### Product of resistivity and mean free path, mean nearest-neighbour distance and Drude plasma energy of crystals that contain niobium

This table holds calculated product of resistivity and mean free path, mean nearest-neighbour distance and Drude plasma energy for 9 crystals that contain niobium. The calculations used PBEsol and were run in VASP.

```
crystal	resistivity × mean free path (×10⁻¹⁶ Ω m²)	mean nearest-neighbour distance (Å)	Drude plasma energy (eV)
Ta2NbN3 (P-6)	33.11	2.074	3.3
NbCuPtRu (P4mm)	26.44	2.637	3.0
TaNbSi4 (P4/mmm)	12.95	2.667	5.4
NbW2CN2 (Cm)	12.24	2.171	4.6
NbVCN (P3m1)	9.76	2.126	4.5
TiNbAl2 (Heusler)	9.30	2.753	4.6
TaNbW2 (Cmm2)	7.45	2.732	7.1
TiNbSi2 (Heusler)	7.45	2.687	5.5
TaNbMo2 (Heusler)	6.51	2.767	8.3
```

TaNbMo2 and Ta2NbN3 mark the two ends of the mean nearest-neighbour distance range. The value is 2.767 Å for TaNbMo2 and 2.074 Å for Ta2NbN3. Crystals with a larger mean nearest-neighbour distance mostly have a smaller product of resistivity and mean free path. NbCuPtRu and NbVCN go against this tendency. NbCuPtRu has the larger mean nearest-neighbour distance of the two (2.637 Å against 2.126 Å). Yet its product of resistivity and mean free path is larger: 26.44 ×10⁻¹⁶ Ω m² against 9.76 ×10⁻¹⁶ Ω m².